## Calculated density, formation energy, volume per atom and density of states near the Fermi level of crystals that contain niobium

In the following table, 9 crystals that contain niobium are compared by their density, formation energy, volume per atom and density of states near the Fermi level, as calculated with LDA in SIESTA.

```json
[
  {"crystal": "NbBiTe4", "structure": "P-6m2", "density (g/cm³)": 7.943, "formation energy (eV/atom)": -0.14, "volume per atom (Å³)": 28.30, "DOS within 0.2 eV of the Fermi level (states/eV per atom)": 0.88},
  {"crystal": "Nb6AlSb", "structure": "Pm-3", "density (g/cm³)": 8.487, "formation energy (eV/atom)": -0.23, "volume per atom (Å³)": 17.27, "DOS within 0.2 eV of the Fermi level (states/eV per atom)": 1.31},
  {"crystal": "NbP", "structure": "Pnma", "density (g/cm³)": 6.558, "formation energy (eV/atom)": -0.98, "volume per atom (Å³)": 15.68, "DOS within 0.2 eV of the Fermi level (states/eV per atom)": 0.38},
  {"crystal": "NbS", "structure": "rock salt", "density (g/cm³)": 6.748, "formation energy (eV/atom)": -0.89, "volume per atom (Å³)": 15.38, "DOS within 0.2 eV of the Fermi level (states/eV per atom)": 0.86},
  {"crystal": "NbS", "structure": "I4_1md", "density (g/cm³)": 6.931, "formation energy (eV/atom)": -1.35, "volume per atom (Å³)": 14.97, "DOS within 0.2 eV of the Fermi level (states/eV per atom)": 0.55},
  {"crystal": "NbVN2", "structure": "P3m1", "density (g/cm³)": 6.224, "formation energy (eV/atom)": -1.33, "volume per atom (Å³)": 11.46, "DOS within 0.2 eV of the Fermi level (states/eV per atom)": 0.52},
  {"crystal": "Nb2CN", "structure": "C2/m", "density (g/cm³)": 8.228, "formation energy (eV/atom)": -1.17, "volume per atom (Å³)": 10.69, "DOS within 0.2 eV of the Fermi level (states/eV per atom)": 0.35},
  {"crystal": "Nb5CN4", "structure": "R-3m", "density (g/cm³)": 8.397, "formation energy (eV/atom)": -1.44, "volume per atom (Å³)": 10.53, "DOS within 0.2 eV of the Fermi level (states/eV per atom)": 0.43},
  {"crystal": "TiNb2CN2", "structure": "P3m1", "density (g/cm³)": 7.419, "formation energy (eV/atom)": -1.51, "volume per atom (Å³)": 10.21, "DOS within 0.2 eV of the Fermi level (states/eV per atom)": 0.42}
]
```

At 1.31 states/eV per atom, Nb6AlSb has the highest density of states near the Fermi level in the table, and Nb2CN, at 0.35 states/eV per atom, has the lowest. In most cases, a crystal with a higher density of states near the Fermi level than another also has the larger volume per atom of the two. The tendency does not hold for NbVN2 and NbP: NbVN2 has the higher density of states near the Fermi level of the two, 0.52 states/eV per atom against 0.38 states/eV per atom, but its volume per atom, 11.46 Å³, is smaller than that of NbP, 15.68 Å³. The 4 crystals that contain nitrogen have a mean density of states near the Fermi level of 0.43 states/eV per atom, compared with 0.80 states/eV per atom for the rest.